For 14 point defects in crystals that contain oxygen, we compute the maximum gap near the Fermi level and change in volume per atom with r2SCAN+rVV10, using the unnamed code, and collect the results in the table below.

```json
[
  {"crystal": "InCuO2", "crystal structure": "R-3m", "defect": "Se-doped, cell of 28 atoms", "max. gap near the Fermi level (eV)": 0.71, "change in volume (%)": 4.77},
  {"crystal": "MoO3", "crystal structure": "Pnma", "defect": "12.5% Zr", "max. gap near the Fermi level (eV)": 0.96, "change in volume (%)": -2.61},
  {"crystal": "LiLa2FeO6", "crystal structure": "R-3", "defect": "Hf-doped, cell of 40 atoms", "max. gap near the Fermi level (eV)": 1.00, "change in volume (%)": 0.27},
  {"crystal": "BiFeO3", "crystal structure": "R3c", "defect": "Te-doped, cell of 40 atoms", "max. gap near the Fermi level (eV)": 1.03, "change in volume (%)": 3.03},
  {"crystal": "Ca2VO3", "crystal structure": "C2/m", "defect": "Cr-doped, cell of 48 atoms", "max. gap near the Fermi level (eV)": 1.07, "change in volume (%)": 0.29},
  {"crystal": "MgZnO2", "crystal structure": "Pmc2_1", "defect": "25% Ga", "max. gap near the Fermi level (eV)": 2.24, "change in volume (%)": 1.90},
  {"crystal": "SrTiO3", "crystal structure": "cubic perovskite", "defect": "H-doped, cell of 40 atoms", "max. gap near the Fermi level (eV)": 2.44, "change in volume (%)": 0.16},
  {"crystal": "Ba2SnO4", "crystal structure": "I4/mmm", "defect": "Pb-doped, cell of 35 atoms", "max. gap near the Fermi level (eV)": 2.86, "change in volume (%)": 1.54},
  {"crystal": "Ba4Zr3O10", "crystal structure": "I4/mmm", "defect": "Ca-doped, cell of 34 atoms", "max. gap near the Fermi level (eV)": 3.74, "change in volume (%)": -1.64},
  {"crystal": "BaZrO3", "crystal structure": "cubic perovskite", "defect": "Hf-doped, cell of 40 atoms", "max. gap near the Fermi level (eV)": 3.77, "change in volume (%)": -0.25},
  {"crystal": "ScNbO4", "crystal structure": "P2/c", "defect": "Sn-doped, cell of 48 atoms", "max. gap near the Fermi level (eV)": 3.85, "change in volume (%)": 0.64},
  {"crystal": "K3TaO8", "crystal structure": "I-42m", "defect": "Rb-doped, cell of 24 atoms", "max. gap near the Fermi level (eV)": 3.96, "change in volume (%)": 1.78},
  {"crystal": "Sc2Ge2O7", "crystal structure": "C2/m", "defect": "S-doped, cell of 33 atoms", "max. gap near the Fermi level (eV)": 4.19, "change in volume (%)": 1.30},
  {"crystal": "SiO2", "crystal structure": "I-42d", "defect": "Ga-doped, cell of 48 atoms", "max. gap near the Fermi level (eV)": 6.11, "change in volume (%)": 1.57}
]
```

The largest change in volume per atom we find is that of Se-doped InCuO2, 4.77 %, and the smallest change in volume per atom is that of MoO3 with 12.5% Zr, -2.61 %. We find no clear connection between the maximum gap near the Fermi level and the change in volume per atom of these crystals.